All density and elastic constant C33 values for the 16 crystals that contain tantalum below were calculated in the unnamed code at the PBEsol level.

```
crystal	density (g/cm³)	C33 (GPa)
TaWC (P3m1)	16.14	548.81
Ta2Ni3 (P4/nmm)	13.44	389.35
ZrTaCu2 (P-6m2)	10.49	233.04
TaNbRu2 (P4/mmm)	12.69	350.92
TaCo2Cu (P4/mmm)	12.61	350.89
TaNiGe (P6_3mc)	12.25	277.76
TaAl2Ru3 (P4/mmm)	10.62	406.36
TaSiC2 (P-4m2)	7.91	340.02
TaNbRu3W (P4mm)	13.81	370.29
ZrTa2SiC4 (P3m1)	8.18	249.94
TaAlRu2 (P4/mmm)	11.84	448.88
Ti6Ta (I4/mmm)	6.66	153.25
ZrTaF6 (Fm-3m)	4.55	270.36
TaN (P6_3/mmc)	15.24	819.55
TaCo2Ru (P4/mmm)	13.25	412.14
Ta2Pt (I4/mcm)	17.83	516.15
```

- The elastic constant C33 ranges from 153.25 GPa for Ti6Ta up to 819.55 GPa for TaN.
- There is a general tendency for the density to be higher in crystals whose elastic constant C33 is higher.
- TaAlRu2 and TaNbRu3W go against this: TaAlRu2 has the higher elastic constant C33 of the two (448.88 GPa against 370.29 GPa), yet its density is lower (11.84 g/cm³ against 13.81 g/cm³).
- Among the 3 crystals that contain zirconium, the elastic constant C33 averages 251.11 GPa, whereas the others give a mean of 414.18 GPa.